Calculated density of states near the Fermi level, maximum atomic spin moment and degree of spin polarisation near the Fermi level of crystals that contain manganese

The table lists density of states near the Fermi level, maximum atomic spin moment and degree of spin polarisation near the Fermi level for 6 crystals that contain manganese, calculated with PBEsol in SIESTA. The geometries come from an earlier r2SCAN relaxation. The column of mean atomic mass needs no calculation, since the formula fixes it.

| crystal | DOS within 0.2 eV of the Fermi level (states/eV per atom) | max. spin moment of an atom (μB) | degree of spin polarisation (%) | mean atomic mass (u) |
|---|---|---|---|---|
| MnInCo2 (Heusler) | 1.076 | 3.0 | 6.4 | 71.91 |
| Mn4AlInB4 (Cmmm) | 0.882 | 1.4 | 13.1 | 40.48 |
| Mn4AsC2Cl (P-6m2) | 0.524 | 2.8 | 27.1 | 44.27 |
| MnCo2Pb (Heusler) | 0.443 | 3.2 | 44.0 | 95.00 |
| Sr3Mn2O5 (Immm) | 0.183 | 3.2 | 17.2 | 45.27 |
| SrMn2BiO6 (I4mm) | 0.118 | 3.2 | 99.5 | 50.25 |

Values of degree of spin polarisation near the Fermi level run from 6.4 % (MnInCo2) up to 99.5 % (SrMn2BiO6). Broadly, a crystal with a higher degree of spin polarisation near the Fermi level has a lower density of states near the Fermi level. Compared with Sr3Mn2O5, Mn4AsC2Cl has a higher degree of spin polarisation near the Fermi level (27.1 %, 17.2 %) and still a higher density of states near the Fermi level (0.524 states/eV per atom, 0.183 states/eV per atom).